The volume per atom and density of crystals that contain carbon

Below are the volume per atom and density of 11 crystals that contain carbon. All values come from calculations with vdW-DF-cx in SIESTA.

\begin{tabular}{lrrr}
\hline
crystal & structure & volume per atom (Å³) & density (g/cm³) \\
\hline
Hf4CN3 & C2/m & 11.8 & 13.5 \\
TiTa4WC6 & C2/m & 10.8 & 13.2 \\
ZrTaC2 & P-3m1 & 11.9 & 10.3 \\
Zr2HfCN2 & P3m1 & 12.1 & 9.2 \\
Mo2C & CdI2 type & 12.4 & 9.1 \\
HfSi3SnC3 & R3m & 13.9 & 6.2 \\
Y6Tl2SiC & Fm-3m & 26.4 & 6.2 \\
Ge2Sn3C & Cm & 24.9 & 5.7 \\
Si3SnC4 & P3m1 & 12.0 & 4.4 \\
Si6GeC & Cm & 17.9 & 2.9 \\
Si2GeC & P-6m2 & 20.3 & 2.9 \\
\hline
\end{tabular}

There is a general trend in the table. When the density is higher, the volume per atom is in most cases smaller. Compare Y6Tl2SiC with Si6GeC: the density is higher for Y6Tl2SiC (6.2 g/cm³) than for Si6GeC (2.9 g/cm³), while the volume per atom of Y6Tl2SiC (26.4 Å³) is larger than that of Si6GeC (17.9 Å³). This is an exception to the tendency.

Although Y6Tl2SiC has the larger volume per atom, it is the denser of the two, because its atoms are heavier on average: 98.23 u against 31.64 u for Si6GeC. The 3 crystals that contain germanium have a mean volume per atom of 21.0 Å³. For the others, the mean is 13.9 Å³. With 26.4 Å³, the volume per atom of Y6Tl2SiC is the largest in the table. The volume per atom of TiTa4WC6, 10.8 Å³, is the smallest.